A table of 10 point defects in crystals that contain oxygen is given below, with the maximum atomic spin moment and gap between filled and empty levels of each. These quantities were computed with PBE+D3(BJ), and CP2K 2026.2 was used for the calculations. A different method, PBEsol, had been used to relax the crystal structures before these calculations were made.

| crystal | crystal structure | defect | max. spin moment of an atom (μB) | gap between filled and empty levels (eV) |
|---|---|---|---|---|
| CsAgO | I4/mmm | 25% Pb | 0.71 | 0.323 |
| SiGeO4 | C2 | Sb-doped, cell of 36 atoms | 0.47 | 0.768 |
| AlGaO3 | Cc | N-doped, cell of 40 atoms | 0.94 | 1.204 |
| ZnAl4CdO8 | F-43m | Cd-on-Al antisite, cell of 28 atoms | 0.16 | 0.000 |
| Zn2Al3GaO8 | R-3m | Cu-doped, cell of 28 atoms | 0.69 | 0.000 |
| GeC3O8 | C2 | 12.5% N | 0.94 | 0.916 |
| MgZn3O4 | P3m1 | Mg vacancy, cell of 31 atoms | 0.00 | 0.000 |
| Mg2SiO4 | P-3m1 | 6.25% N | 0.85 | 0.801 |
| Ga2O3 | C2/m | 12.5% Hg | 0.17 | 0.000 |
| LuAl3O6 | R3 | Hg-doped, cell of 40 atoms | 0.16 | 0.000 |

In general, the maximum atomic spin moment tends to be larger where the gap between filled and empty levels is larger. This is a tendency, not a strict rule. The trend does not hold everywhere. Compared with CsAgO with 25% Pb, Sb-doped SiGeO4 has a larger gap between filled and empty levels (0.768 eV against 0.323 eV), but its maximum atomic spin moment is smaller (0.47 μB against 0.71 μB). A mean maximum atomic spin moment of 0.28 μB is found for the 3 crystals that contain zinc, and one of 0.61 μB for all the others.